Crystals of space group P-4m2: bulk modulus, elastic constant C44 and formation energy

The table lists 14 crystals of space group P-4m2 with their bulk modulus, elastic constant C44 and formation energy. I calculated all values with SevenNet-l3i5 in SevenNet 0.13.0.

| crystal | bulk modulus (GPa) | C44 (GPa) | formation energy (eV/atom) |
|---|---|---|---|
| In3AuP2Te2 | 45.99 | 12.7 | -0.23 |
| TiAlN2 | 203.37 | 80.8 | -1.31 |
| TiFeNi3Pd3 | 180.18 | 77.1 | -0.31 |
| ZnCuO2 | 126.56 | 32.0 | -0.86 |
| MnCoNi3Pt3 | 211.85 | 118.2 | -0.19 |
| In2AsP | 51.11 | 31.7 | -0.24 |
| CdPbP2 | 49.32 | 25.2 | 0.09 |
| TiAlAs2 | 68.66 | 15.4 | -0.40 |
| Nb4Ni3P8 | 224.64 | 55.7 | -0.78 |
| TiAlP2 | 91.48 | 31.9 | -0.60 |
| NbCo3Cu3Ru | 198.22 | 53.9 | 0.14 |
| Al2SbP | 61.89 | 36.4 | -0.34 |
| TiAlSb2 | 47.90 | 13.4 | -0.03 |
| CoNi3PdPt3 | 246.93 | 109.6 | -0.09 |

- The highest bulk modulus in the table belongs to CoNi3PdPt3, at 246.93 GPa, and the lowest to In3AuP2Te2, at 45.99 GPa.
- Where the bulk modulus is higher, the elastic constant C44 is usually higher too.
- Compare TiAlAs2 with In2AsP: TiAlAs2 has the higher bulk modulus (68.66 GPa versus 51.11 GPa), but an elastic constant C44 (15.4 GPa) that is lower than that of In2AsP (31.7 GPa).